The calculations cover 12 crystals of two elements. They were run with PBE in VASP. The table collects the resulting density and volume per atom. Unlike the other columns, the mean atomic mass is not computed. It is taken from the formula.

```
crystal  structure  density (g/cm³)  mean atomic mass (u)  volume per atom (Å³)
Ta3Se         R-3c             13.2                   155                  19.5
Hf2F        P6/mmm             10.7                   125                  19.4
Zr3Ti       I4/mmm              6.1                    80                  21.7
GaSb3        P-6m2              5.8                   109                  30.9
InSe2       rutile              5.2                    91                  28.9
CsCu6        Pm-3m              4.5                    73                  27.2
SiGe2         Imma              4.3                    58                  22.6
Si2Ge3    P4_2/mnm              3.7                    55                  24.9
GaP2         P-3m1              3.5                    44                  20.9
Be7Te          P-6              3.1                    24                  12.8
Be3S5        P-43m              2.3                    23                  16.8
Rb2Sb        Pn-3m              1.9                    98                  87.0
```

The density is highest for Ta3Se (13.2 g/cm³). It is lowest for Rb2Sb (1.9 g/cm³). A higher mean atomic mass usually means a higher density in this table. The link is a tendency, not an exact one. Rb2Sb and SiGe2 do not fit the tendency. Rb2Sb has a higher mean atomic mass (98 u, against 58 u for SiGe2). Its density is lower all the same (1.9 g/cm³, against 4.3 g/cm³). The less dense crystal here is Rb2Sb. This holds although its atoms are heavier. Its volume per atom is 87.0 Å³. For SiGe2, the volume per atom is only 22.6 Å³. The extra room more than cancels the extra mass.

PBE usually gives volumes slightly larger than measured. Densities therefore come out slightly too low.